The 6 films that contain copper in the table below were treated with PBE in CP2K, and their calculated density of states near the Fermi level, surface energy, mean nearest-neighbour distance and work function are listed.

```
crystal,crystal structure,film,DOS within 0.2 eV of the Fermi level (states/eV per atom),surface energy (J/m²),mean nearest-neighbour distance (Å),work function (eV)
Cu2Pd5(100),C2/m,16.4 Å,1.33,1.514,2.6500,4.9
AlNiCu(100),Imm2,4.1 Å,0.81,1.874,2.4969,4.2
CuF2(001),P2_1/c,7.0 Å,0.70,0.505,1.8982,7.4
TiAl3CuPt(010),Amm2,5.5 Å,0.63,1.757,2.6265,4.1
CuSe2(010),Pnnm,15.6 Å,0.60,0.152,2.4537,5.2
Al4CuPt(101),P4/mmm,13.4 Å,0.41,1.200,2.5113,4.2
```

The largest work function in the table is that of CuF2(001) (7.4 eV), and the smallest is that of TiAl3CuPt(010) (4.1 eV). Broadly speaking, the work function and the surface energy move in opposite directions: where the former is larger, the latter is usually lower. This tendency is not without exceptions. Cu2Pd5(100) has a larger work function than Al4CuPt(101) (4.9 eV against 4.2 eV), yet its surface energy is higher (1.514 J/m² against 1.200 J/m²). Averaged over the 3 crystals that contain aluminium, the work function is 4.2 eV. For the other crystals the mean is 5.8 eV.